Crystals of space group P-3m1, calculated mean nearest-neighbour distance and Fermi velocity

We calculated mean nearest-neighbour distance and Fermi velocity for 9 crystals of space group P-3m1 with LDA, using GPAW 26.7.0. The table gives the results.

```
crystal  mean nearest-neighbour distance (Å)  mean Fermi velocity (×10⁵ m/s)
LiVS2                                 2.3812                            3.04
VMoC2                                 2.1105                            3.15
LiTiS2                                2.4442                            4.03
GeSn                                  2.5845                            4.60
ZnPtSb2                               2.6432                            6.23
AlAuTe2                               2.8453                            7.08
InCu3                                 2.5301                            8.58
InAuSn2                               2.8361                            9.36
ZnPtSn2                               2.6318                            9.66
```

Of the crystals listed, AlAuTe2 has the largest mean nearest-neighbour distance (2.8453 Å) and VMoC2 the smallest mean nearest-neighbour distance (2.1105 Å). A higher Fermi velocity generally goes with a larger mean nearest-neighbour distance in this set. One exception is ZnPtSn2 compared with AlAuTe2: its Fermi velocity is higher (9.66 ×10⁵ m/s against 7.08 ×10⁵ m/s), but its mean nearest-neighbour distance is smaller (2.6318 Å against 2.8453 Å). InCu3 is a further exception: its Fermi velocity is higher than that of ZnPtSb2 (8.58 ×10⁵ m/s against 6.23 ×10⁵ m/s), yet its mean nearest-neighbour distance is smaller (2.5301 Å against 2.6432 Å).